**Calculated lattice parameter a, formation energy, effective hole mass and minimum direct gap of crystals of space group R-3c that contain carbon**

Here are 7 crystals of space group R-3c that contain carbon with their lattice parameter a, formation energy, effective hole mass and minimum direct gap, all calculated with r2SCAN in VASP.

| crystal | a (Å) | formation energy (eV/atom) | hole mass (mₑ) | minimum direct gap (eV) |
|---|---|---|---|---|
| MgCO3 | 4.63 | −2.250 | 3.126 | 6.31 |
| ZnCO3 | 4.66 | −1.599 | 1.678 | 5.26 |
| CdCO3 | 4.96 | −1.525 | 1.686 | 4.35 |
| CaCO3 | 5.01 | −2.460 | 2.666 | 5.83 |
| ZnCS3 | 5.75 | −0.077 | 0.781 | 1.34 |
| CdCS3 | 6.03 | −0.089 | 0.941 | 1.67 |
| CdSe3C | 6.36 | 0.150 | 0.742 | 0.97 |

I see a tendency for the minimum direct gap to be smaller in crystals whose lattice parameter a is larger. Compare CaCO3 with ZnCO3. The lattice parameter a is 5.01 Å for CaCO3 and 4.66 Å for ZnCO3. The minimum direct gap is 5.83 eV and 5.26 eV. So CaCO3 has the larger lattice parameter a and yet the larger minimum direct gap.

Averaged over the crystals that contain oxygen, 4 in all, the lattice parameter a is 4.81 Å. For the rest it is 6.05 Å. The lattice parameter a is largest for CdSe3C, at 6.36 Å, and smallest for MgCO3, at 4.63 Å.